What you see in the table are the maximum shift of a host atom, defect formation energy and maximum gap near the Fermi level of 10 point defects in crystals that contain aluminium, calculated with r2SCAN using the unnamed code.

```
crystal,crystal structure,defect,max. shift of a host atom (Å),defect formation energy (eV),max. gap near the Fermi level (eV)
AlGaO3,R3c,"Ga-on-Al antisite, cell of 40 atoms",0.06,3.178,4.747
Al2Ga2GeO8,C2/m,"O interstitial, cell of 40 atoms",0.58,2.654,3.570
Al3GaO6,Cm,"O vacancy (site 5 of 6), cell of 39 atoms",0.19,7.056,3.075
TaNbAl2O8,Pnc2,"Al-on-Nb antisite, cell of 48 atoms",0.08,4.750,2.839
GaAlN2,P-4m2,"N vacancy (next to 2 Al and 2 Ga), cell of 31 atoms",0.07,5.084,2.324
ScAl2N3,P6_3mc,"Sc interstitial, cell of 49 atoms",1.06,6.088,1.769
AlGa2In2P5,Cm,"Cu interstitial, cell of 31 atoms",0.07,2.218,1.474
Al4GaP5,Imm2,"P-on-Al antisite (site 2 of 2), cell of 30 atoms",0.05,3.500,1.099
GaAlP2,P3m1,"P-on-Al antisite, cell of 36 atoms",0.07,3.416,0.573
Al2Ga4P5N,C2,"Ga interstitial, cell of 37 atoms",0.24,3.581,0.363
```

Of all the crystals here, the Ga-on-Al antisite in AlGaO3 has the largest maximum gap near the Fermi level, at 4.747 eV, and the Ga interstitial in Al2Ga4P5N has the smallest, at 0.363 eV. The maximum gap near the Fermi level and the maximum shift of a host atom seem unrelated for these crystals, at least in any way the table makes clear. For the 4 crystals that contain oxygen, the maximum gap near the Fermi level averages 3.558 eV, compared with 1.267 eV for the remaining ones.